This section reports calculated values of the minimum direct gap, mean nearest-neighbour distance and elastic constant C11 for 13 crystals that contain cadmium. All calculations were carried out in VASP at the PBEsol level.

```
crystal,structure,minimum direct gap (eV),mean nearest-neighbour distance (Å),C11 (GPa)
Cs2CdPbCl6,Fm-3m,3.184,2.866,58.67
Cd3HgTe4,P-43m,0.241,2.813,52.55
MgCdTe2,P-4m2,1.423,2.793,60.21
MgCdSe2,R-3m,0.761,2.759,117.88
Cd2TeSe,P-4m2,0.402,2.695,71.01
BeCd2Te3,P3m1,1.097,2.622,65.93
AlCd2AgSe4,I-42m,0.712,2.490,71.54
GaCd2AgS4,I-42m,0.863,2.374,82.79
Zn4CdS5,R3m,1.531,2.336,113.12
Be3CdSe3S,R3m,2.522,2.237,124.07
CdSnO2,I4mm,0.879,2.167,98.61
Cd4SiGeO8,P3m1,1.024,1.882,119.05
CdP2O6,P-31m,4.570,1.774,439.39
```

The mean nearest-neighbour distance and the elastic constant C11 show a broad tendency to run in opposite directions. Crystals with a larger mean nearest-neighbour distance mostly have a lower elastic constant C11. Against this tendency, MgCdSe2 has a larger mean nearest-neighbour distance than AlCd2AgSe4 (2.759 Å and 2.490 Å) but a higher elastic constant C11 (117.88 GPa and 71.54 GPa). The highest elastic constant C11 in the table belongs to CdP2O6 (439.39 GPa), whereas the lowest elastic constant C11 is found for Cd3HgTe4 (52.55 GPa). The 3 crystals that contain oxygen have a mean elastic constant C11 of 219.02 GPa, compared with 81.78 GPa for the remaining ones.